Each row of the table is one of 8 silicon-doped crystals. The columns hold change in volume per atom, substitution energy and distance to the site's neighbours, and these were computed in VASP with PBE.

```
crystal     crystal structure                      defect  change in volume (%)  substitution energy (eV)  mean distance to neighbours (Å)
AlTlF4                 I4/mcm  Si-doped, cell of 24 atoms                  9.78                       3.5                             1.72
AlGa4InSb6               P3m1  Si-doped, cell of 36 atoms                  0.23                       1.1                             2.68
ZrAs                 P6_3/mmc  Si-doped, cell of 32 atoms                 -0.06                       1.1                             2.78
In2AsP                  P-4m2  Si-doped, cell of 32 atoms                 -0.39                       1.5                             2.58
Al4W                       Cm  Si-doped, cell of 30 atoms                 -0.52                       0.0                             2.78
Al2Cu               CdI2 type  Si-doped, cell of 27 atoms                 -0.81                       0.5                             2.76
Hf2Al3Cu                 R-3m  Si-doped, cell of 24 atoms                 -1.04                      -0.3                             2.60
Y2Pt2BiSb                 R3m  Si-doped, cell of 24 atoms                 -1.08                       0.9                             2.74
```

Compare the columns for substitution energy and change in volume per atom. Where the substitution energy is higher, the change in volume per atom is mostly larger too. Not every pair fits. Compare Si-doped Y2Pt2BiSb (substitution energy 0.9 eV, change in volume per atom -1.08 %) with Si-doped Al4W (substitution energy 0.0 eV, change in volume per atom -0.52 %). The substitution energy is higher for Si-doped Y2Pt2BiSb, and yet the change in volume per atom is smaller. The defects are neutral. Their energies are for atoms exchanged with the pure elements.